Point defects in crystals that contain magnesium: maximum atomic spin moment and gap between filled and empty levels

Listed here are 10 point defects in crystals that contain magnesium with their maximum atomic spin moment and gap between filled and empty levels, as calculated with r2SCAN in the unnamed code. The structures used here had been relaxed beforehand with PBE, not with the method of the calculations themselves.

| crystal | crystal structure | defect | max. spin moment of an atom (μB) | gap between filled and empty levels (eV) |
|---|---|---|---|---|
| MgZnSn4O10 | Amm2 | In-doped, cell of 48 atoms | 0.14 | 0.000 |
| Mg2Zn3SnSe3S3 | P31m | As-doped, cell of 36 atoms | 0.15 | 0.175 |
| Mg3ZnO4 | Cmmm | Mg vacancy (site 1 of 2), cell of 31 atoms | 0.18 | 0.000 |
| MgZnSe2 | P3m1 | Zn vacancy, cell of 35 atoms | 0.23 | 0.000 |
| MgZnCd4Te6 | Cm | Sb-doped, cell of 36 atoms | 0.35 | 0.623 |
| Mg3Zn2O5 | R-3m | N-doped, cell of 40 atoms | 0.49 | 0.000 |
| MgCd2Te2S | I-4m2 | Te-on-Cd antisite, cell of 30 atoms | 0.51 | 0.407 |
| Mg3AlGaO6 | R3m | N-doped, cell of 44 atoms | 0.59 | 1.658 |
| MgZnO2 | Cm | N-doped, cell of 32 atoms | 0.59 | 0.954 |
| MgZn3O4 | Cm | Mn-doped, cell of 32 atoms | 3.97 | 0.338 |

The maximum atomic spin moment ranges from 0.14 μB for In-doped MgZnSn4O10 to 3.97 μB for Mn-doped MgZn3O4. A larger maximum atomic spin moment mostly goes with a larger gap between filled and empty levels in this table. Compare N-doped Mg3Zn2O5 and As-doped Mg2Zn3SnSe3S3. Although the maximum atomic spin moment of N-doped Mg3Zn2O5 (0.49 μB) is larger than that of As-doped Mg2Zn3SnSe3S3 (0.15 μB), the gap between filled and empty levels of N-doped Mg3Zn2O5 (0.000 eV) is smaller than that of As-doped Mg2Zn3SnSe3S3 (0.175 eV).